The work function, density of states near the Fermi level and mean nearest-neighbour distance of films with (0001) faces

The following data cover 7 films with (0001) faces. Their work function, density of states near the Fermi level and mean nearest-neighbour distance were calculated with PBEsol, using GPAW.

```
crystal,crystal structure,film,work function (eV),DOS within 0.2 eV of the Fermi level (states/eV per atom),mean nearest-neighbour distance (Å)
Rh(0001),hcp,8.7 Å,5.365,1.968,2.648
Ti2O3(0001),R-3c,9.3 Å,3.188,1.007,1.930
Na3Zr3Al2(0001),–,"10 Å, Na at the surface",3.212,0.926,2.960
Co3Cu2(0001),–,"10 Å, Cu at the surface",5.093,0.806,2.442
Ti3In2(0001),–,"12 Å, In at the surface",4.227,0.685,2.840
In3Ni2(0001),P-3m1,10.5 Å,4.167,0.451,2.617
Li3Al2(0001),R-3m,14.0 Å,4.212,0.436,2.689
```

There is no evident connection here between density of states near the Fermi level and work function. The work function ranges from 3.188 eV for Ti2O3(0001) to 5.365 eV for Rh(0001).